Crystals of three elements: elastic constant C13, volume per atom and elastic constant C33

The table below lists the elastic constant C13, volume per atom and elastic constant C33 of 9 crystals of three elements, all calculated with MACE-MPA-0 in MACE.

| crystal | structure | C13 (GPa) | volume per atom (Å³) | C33 (GPa) |
|---|---|---|---|---|
| In3Te2S | I4/mmm | 22.1 | 29.03 | 58.5 |
| CdSnAs2 | I-42d | 40.7 | 29.38 | 55.4 |
| GaInP2 | R3m | 42.1 | 23.88 | 135.6 |
| Sc3PO7 | R3m | 94.4 | 13.49 | 188.9 |
| Zr2ZnPt | P4mm | 112.9 | 18.74 | 142.5 |
| Zr3CN2 | I4/mmm | 118.9 | 12.45 | 529.8 |
| TiVC | P3m1 | 130.1 | 11.93 | 379.6 |
| Al2PtRh | P4/mmm | 178.0 | 14.09 | 243.8 |
| Co2AgW | P4/mmm | 203.9 | 13.38 | 271.3 |

- The volume per atom ranges from 11.93 Å³ for TiVC up to 29.38 Å³ for CdSnAs2.
- There is a general tendency for the volume per atom to be smaller when the elastic constant C33 is higher, but it is a tendency, not a strict rule.
- Zr3CN2 and TiVC go against the trend. The elastic constant C33 is higher for Zr3CN2 (529.8 GPa versus 379.6 GPa), but the volume per atom of Zr3CN2 (12.45 Å³) is larger than that of TiVC (11.93 Å³).